The net spin moment per atom and density given here for 6 crystals of space group C2/m that contain cobalt are computed values. They come from PBEsol calculations carried out with Quantum ESPRESSO.

| crystal | net moment per atom (μB) | density (g/cm³) |
|---|---|---|
| Ta2CoO6 | 0.333 | 8.0 |
| Fe5Co2 | 2.291 | 8.5 |
| V2CoO6 | 0.333 | 3.8 |
| MgCo3O4 | 1.125 | 6.0 |
| Nb2CoO6 | 0.333 | 5.3 |
| Zn3CoF8 | 0.250 | 4.9 |

The density of Fe5Co2 is the highest in this set, at 8.5 g/cm³. At the other end, V2CoO6 has a density of 3.8 g/cm³. The density generally increases with the net spin moment per atom. This holds for most, though not necessarily all, of the crystals. Compare V2CoO6 with Zn3CoF8. The net spin moment per atom is 0.333 μB for V2CoO6 and 0.250 μB for Zn3CoF8. The density, however, is 3.8 g/cm³ for V2CoO6 and 4.9 g/cm³ for Zn3CoF8, so that of V2CoO6 is lower. Consider V2CoO6 3.8 g/cm³, Nb2CoO6 5.3 g/cm³, Ta2CoO6 8.0 g/cm³. Here one element is replaced by the next one down its group, and the density increases every time.